The density of states near the Fermi level and lattice parameter a given here for 6 crystals of space group R-3m are calculated values (r2SCAN+D3(BJ)+SOC, the unnamed code).

| crystal | DOS within 0.2 eV of the Fermi level (states/eV per atom) | a (Å) |
|---|---|---|
| LaZrN2 | 0.26 | 3.37 |
| Hf2C | 0.59 | 3.27 |
| LuZrN2 | 0.23 | 3.27 |
| YZrN2 | 0.23 | 3.31 |
| Zr2C | 0.54 | 3.32 |
| Ta2C | 0.48 | 3.10 |

The lattice parameter a ranges from 3.10 Å for Ta2C to 3.37 Å for LaZrN2. The data give no indication of a systematic dependence of the density of states near the Fermi level on the lattice parameter a. The 3 crystals that contain carbon have a mean lattice parameter a of 3.23 Å, compared with 3.32 Å for the others. For YZrN2 and Zr2C, the lattice parameter a differs only slightly (3.31 Å against 3.32 Å), whereas the density of states near the Fermi level differs considerably (0.23 states/eV per atom against 0.54 states/eV per atom).